For 9 films with (110) faces, the density of states near the Fermi level and surface energy were calculated with PBEsol in Quantum ESPRESSO 7.5, and the results are collected below.

| crystal | crystal structure | film | DOS within 0.2 eV of the Fermi level (states/eV per atom) | surface energy (J/m²) |
|---|---|---|---|---|
| NiPtSi2(110) | P4mm | 9.2 Å | 0.230 | 0.932 |
| BaGe2(110) | I4_1/amd | 5.0 Å | 0.273 | 0.542 |
| TaNbC2(110) | P4/mmm | 4.5 Å | 0.392 | 1.949 |
| TiH2(110) | fluorite | 9.3 Å | 0.556 | 1.926 |
| Nb3Mo4(110) | C2/m | 13.1 Å | 0.749 | 3.107 |
| Ni2Mo(110) | Immm | 8.4 Å | 0.773 | 2.566 |
| VNi2(110) | Immm | 4.1 Å | 0.805 | 2.463 |
| WMo(110) | Cmme | 7.7 Å | 0.912 | 3.590 |
| Ti4CuAg(110) | P4/mmm | 4.1 Å | 1.664 | 2.014 |

Among these crystals, BaGe2(110) has the lowest surface energy, 0.542 J/m², and WMo(110) the highest, 3.590 J/m². The density of states near the Fermi level and the surface energy largely go together: a higher density of states near the Fermi level usually comes with a higher surface energy. Ti4CuAg(110) and Nb3Mo4(110) provide a counterexample. The density of states near the Fermi level of Ti4CuAg(110) is higher (1.664 states/eV per atom against 0.749 states/eV per atom), but the surface energy of Ti4CuAg(110) is lower (2.014 J/m² against 3.107 J/m²). Averaged over the 3 crystals that contain molybdenum, the surface energy comes to 3.088 J/m². For the remaining crystals the mean is 1.638 J/m².